### Calculated volumes per atom of crystals of three elements

This table gives calculated volumes per atom for 7 crystals of three elements. The calculations used PET-OMAD-S and were run in UPET 0.3.1. The mean atomic mass comes straight from the formula, not from the calculations.

```
crystal   structure  mean atomic mass (u)  volume per atom (Å³)
HgPbSe2        P3m1                 141.4                  33.3
HgZnTe2        P3m1                 130.3                  31.2
Cs2TeBr6      Fm-3m                  97.0                  35.8
LiPt2S3        R-3m                  82.2                  18.4
TiRuSi         Pnma                  59.0                  14.2
SiGe5P8          Pm                  45.6                  22.1
GaAlP2         Pmmn                  39.7                  16.2
```

The volume per atom is largest for Cs2TeBr6 (35.8 Å³) and smallest for TiRuSi (14.2 Å³). On the whole, the volume per atom and the mean atomic mass rise together, though not in every case. Cs2TeBr6 and HgPbSe2 go against this. Cs2TeBr6 has the larger volume per atom (35.8 Å³ against 33.3 Å³), yet its mean atomic mass is lower (97.0 u against 141.4 u).